Below are 13 point defects in crystals that contain oxygen. For each, the gap between filled and empty levels and maximum atomic spin moment were calculated with TPSS, using VASP. The geometries were not relaxed with the same method. They had been relaxed with r2SCAN in advance.

```
crystal    crystal structure                                      defect  gap between filled and empty levels (eV)  max. spin moment of an atom (μB)
Si2N2O                Cmc2_1                   V-doped, cell of 40 atoms                                     0.684                              0.92
CoH4Cl2O2               C2/m                  Ni-doped, cell of 36 atoms                                     1.182                              2.59
BaSnP2O8                C2/m                                      25% Si                                     0.030                              0.51
RbHf2GaO6             P4/mmm         Ga-on-Hf antisite, cell of 30 atoms                                     0.000                              0.27
Hf2GeSnO8               Pmmm  Hf vacancy (site 2 of 3), cell of 23 atoms                                     0.000                              0.50
RbMgBO3             P6_3/mmc                  Zn-doped, cell of 36 atoms                                     0.000                              0.14
YNbO4                   P2/c                  Zr-doped, cell of 24 atoms                                     0.140                              0.68
TaVO5                   Pmm2                                       10% N                                     0.000                              0.61
ZnSnO3                   R32                Zn vacancy, cell of 39 atoms                                     0.103                              0.23
Na2MoO4               spinel                Mo vacancy, cell of 27 atoms                                     1.987                              1.21
LuYTa2O8                  P2                  Ti-doped, cell of 24 atoms                                     0.000                              0.12
TaInO4                  P2/c                  Ge-doped, cell of 24 atoms                                     0.018                              0.28
WO3                  P-42_1m                                     8.33% N                                     0.000                              0.50
```

Crystals with a larger gap between filled and empty levels tend to have a larger maximum atomic spin moment as well. The rule is not strict. Not every pair follows this. The Zn vacancy in ZnSnO3 has a gap between filled and empty levels of 0.103 eV, and TaVO5 with 10% N one of 0.000 eV. The maximum atomic spin moment of the Zn vacancy in ZnSnO3 is smaller, however, at 0.23 μB compared with 0.61 μB.